The following table contains 7 crystals of space group P3m1 that contain antimony. For each, the lattice thermal conductivity at 300 K, estimated Vickers hardness and lattice parameter a were computed with PBEsol in the unnamed code.

```
crystal	lattice thermal conductivity at 300 K (W/(m K))	estimated Vickers hardness (GPa)	a (Å)
Ga6Sb2AsP3	16.3	6	4.0324
Al6Sb2AsP3	21.8	6	4.0469
Al2Ga4Sb3P3	13.5	5	4.0782
Al3Ga2InSb6	13.2	4	4.3715
AlGaInSb3	12.4	4	4.4265
In6Sb2AsP3	8.3	4	4.3294
AlIn5Sb3As3	6.8	4	4.4106
```

No crystal in the table exceeds the lattice parameter a of AlGaInSb3, which is 4.4265 Å, and none falls below that of Ga6Sb2AsP3, which is 4.0324 Å. A larger lattice parameter a mostly goes together with a lower estimated Vickers hardness in this table.